The table below lists band gap, electron affinity and mean nearest-neighbour distance for 18 films that contain phosphorus. All values were calculated with LDA in CP2K 2026.2.

```
crystal          crystal structure                    film  band gap (eV)  electron affinity (eV)  mean nearest-neighbour distance (Å)
GaTlAsP(11-20)                 R3m                   4.1 Å          1.193                     4.1                                 2.39
AlGaPN(11-20)                  R3m                   3.5 Å          2.565                     3.5                                 1.92
Al5SbAs2P2(010)               Imm2                   4.0 Å          1.293                     3.8                                 2.35
Ga3As2P(010)                  Imm2                  11.8 Å          0.869                     4.2                                 2.36
Si15P2N18(0001)                  –   7 Å, P at the surface          1.412                     4.7                                 1.70
GaP(110)               zinc blende                  11.7 Å          1.001                     4.4                                 2.32
In2AsP(11-20)                 P3m1                   6.3 Å          1.029                     4.5                                 2.54
YPO4(110)                 I4_1/amd                   7.3 Å          4.626                     3.0                                 1.66
B6P(0001)                     R-3m                   7.9 Å          1.139                     4.4                                 1.71
AlIn2P3(010)                    Cc                  10.5 Å          1.446                     4.0                                 2.39
RbPC2N2(100)                     –   9 Å, P at the surface          2.880                     2.4                                 1.55
Zn2Ge2As3P(110)                  –   8 Å, P at the surface          0.454                     4.7                                 2.34
ZnAlPS(11-20)                    –  13 Å, P at the surface          1.702                     4.2                                 2.29
AlGaSbP(11-20)                 R3m                   4.1 Å          1.663                     3.9                                 2.36
In3SbAsP(100)                 Imm2                   8.6 Å          0.606                     4.2                                 2.60
Ga2SbP(11-20)                 P3m1                   8.1 Å          1.024                     4.1                                 2.39
Al3AsP2(100)                Pmn2_1                   3.9 Å          2.144                     3.9                                 2.29
Al2GaAs2P(010)                Imm2                  17.8 Å          0.950                     4.3                                 2.37
```

The trend is negative. Crystals whose band gap is larger usually show a smaller electron affinity. The trend fails for Si15P2N18(0001) and Ga3As2P(010). Of the two, Si15P2N18(0001) has the larger band gap, at 1.412 eV against 0.869 eV. Yet its electron affinity of 4.7 eV is larger than the 4.2 eV of Ga3As2P(010). Mean electron affinity: 3.5 eV for the 3 crystals that contain nitrogen, 4.1 eV for the rest.